Calculated band gap, bulk modulus and shear modulus of crystals of three elements

Below are the band gap, bulk modulus and shear modulus of 6 crystals of three elements. All values come from calculations with PBE+D3 in Quantum ESPRESSO.

| crystal | band gap (eV) | bulk modulus (GPa) | shear modulus (GPa) |
|---|---|---|---|
| BaLiF3 (cubic perovskite) | 6.68 | 70.72 | 43 |
| BaLiCl3 (cubic perovskite) | 4.32 | 34.39 | 20 |
| BaLiH3 (cubic perovskite) | 2.36 | 38.83 | 41 |
| Ge2CO2 (I-4m2) | 1.45 | 62.07 | 49 |
| B4P3N (P-43m) | 0.59 | 190.69 | 186 |
| Al4P3N (P-43m) | 0.57 | 102.86 | 57 |

The band gap and the shear modulus tend to move in opposite directions: crystals with a larger band gap mostly show a lower shear modulus. An exception is BaLiF3 against BaLiCl3: BaLiF3 has the larger band gap of the two (6.68 eV against 4.32 eV), yet its shear modulus of 43 GPa is higher than that of BaLiCl3 (20 GPa). On average, the band gap is 4.45 eV for the 3 crystals that contain lithium and 0.87 eV for the rest. Measured band gaps are usually larger than those calculated with PBE+D3.